### Density, mean nearest-neighbour distance and formation energy across crystals that contain tantalum

Calculations with PBE in GPAW supplied the density, mean nearest-neighbour distance and formation energy for the 13 crystals that contain tantalum listed here. As a rule, PBE slightly overestimates volumes, which leads to densities a little below the measured values.

| crystal | structure | density (g/cm³) | mean nearest-neighbour distance (Å) | formation energy (eV/atom) |
|---|---|---|---|---|
| TaWMo2P4 | Cm | 9.457 | 2.47 | -0.6677 |
| Ta4AlGeC2 | P-6m2 | 12.195 | 2.34 | -0.5268 |
| Ta3NbV2N6 | P3 | 10.418 | 2.04 | -1.0885 |
| HfTaNb2MoC5 | Imm2 | 10.312 | 2.22 | -0.5692 |
| TaNbCo6 | P4/mmm | 10.826 | 2.57 | -0.2065 |
| HfTa2Si9C12 | P31m | 5.579 | 1.93 | -0.0671 |
| Ta4NbVC4 | C2/m | 12.174 | 2.16 | -0.6079 |
| TaSiC | P3_212 | 10.076 | 2.35 | 0.4170 |
| SrCaTa2O6 | I-42m | 7.448 | 2.15 | -2.8039 |
| TaW14Mo | I-42m | 17.977 | 2.60 | 0.0662 |
| Ta3Sn | Pm-3n | 14.594 | 2.74 | -0.0402 |
| Ta2PtWGe4 | Pm | 12.985 | 2.59 | 0.0589 |
| TaVO5 | Pm | 5.694 | 1.83 | -2.4232 |

Among these crystals, Ta3Sn has the largest mean nearest-neighbour distance, at 2.74 Å, and TaVO5 the smallest, at 1.83 Å. Read row by row, the table suggests that the density mostly follows the mean nearest-neighbour distance upward. The trend fails for TaWMo2P4 against Ta4NbVC4: TaWMo2P4 leads in mean nearest-neighbour distance (2.47 Å against 2.16 Å), but its density is lower (9.457 g/cm³ against 12.174 g/cm³). Similar mean nearest-neighbour distances of 2.57 Å and 2.60 Å conceal a clear difference in density between TaNbCo6 and TaW14Mo: 10.826 g/cm³ compared with 17.977 g/cm³.